## Computed Debye temperature, minimum optical phonon frequency, longitudinal speed of sound and shear modulus of crystals of four elements

The table contains 7 crystals of four elements together with their Debye temperature, minimum optical phonon frequency, longitudinal speed of sound and shear modulus, which were calculated with PET-OMat-S in UPET.

```
crystal,elastic Debye temperature (K),min. optical phonon at Γ (cm⁻¹),longitudinal speed of sound (km/s),shear modulus (GPa)
Eu2MnCrSb4 (Imm2),217,23.9,2.91,28.1
ErYZnCd (F-43m),221,81.2,3.54,27.6
CrCoIrPb (F-43m),253,128.4,3.97,48.5
MgTi4NiO8 (F-43m),537,130.8,7.27,55.1
Y4Sc3AlN8 (P2/m),658,-53.8,7.87,111.2
ScAl2InN4 (R3m),733,115.1,8.34,126.4
Li2TaPO6 (R3),749,171.3,7.73,133.1
```

I found that a higher Debye temperature usually went together with a higher longitudinal speed of sound. Li2TaPO6 and Y4Sc3AlN8 went against this. With 749 K, Li2TaPO6 had a higher Debye temperature than Y4Sc3AlN8, which had 658 K. Even so, the longitudinal speed of sound of Li2TaPO6, 7.73 km/s, was lower than that of Y4Sc3AlN8, 7.87 km/s. Of all the crystals in the table, ScAl2InN4 had the highest longitudinal speed of sound (8.34 km/s), and Eu2MnCrSb4 had the lowest longitudinal speed of sound (2.91 km/s).

A negative entry in the phonon table marked an imaginary frequency. We took this to mean that the structure was not stable as it was set up.